**Calculated gap between filled and empty levels and maximum atomic spin moment of lead-doped crystals that contain sulfur**

Here we look at 7 lead-doped crystals that contain sulfur. For each one, PBEsol calculations in GPAW gave the gap between filled and empty levels and maximum atomic spin moment shown in the table.

| crystal | crystal structure | defect | gap between filled and empty levels (eV) | max. spin moment of an atom (μB) |
|---|---|---|---|---|
| LiGaSeS | Pmn2_1 | Pb-doped, cell of 32 atoms | 0.000 | 0.2 |
| NbCu3S4 | P-43m | Pb-doped, cell of 32 atoms | 0.083 | 0.2 |
| Na2Zn2S3 | P2_1/c | Pb-doped, cell of 28 atoms | 0.264 | 0.2 |
| Ga2TeS2 | I4_1md | Pb-doped, cell of 30 atoms | 0.000 | 0.2 |
| LiHS | Ama2 | Pb-doped, cell of 48 atoms | 0.423 | 0.1 |
| GaCo3SnS2 | R-3m | Pb-doped, cell of 28 atoms | 0.000 | 0.1 |
| Rb3InS3 | C2/m | Pb-doped, cell of 28 atoms | 0.070 | 0.1 |

Take the 3 crystals that contain gallium. Their mean gap between filled and empty levels is 0.000 eV, against 0.210 eV for the others. Knowing the maximum atomic spin moment of a crystal here tells you little about its gap between filled and empty levels.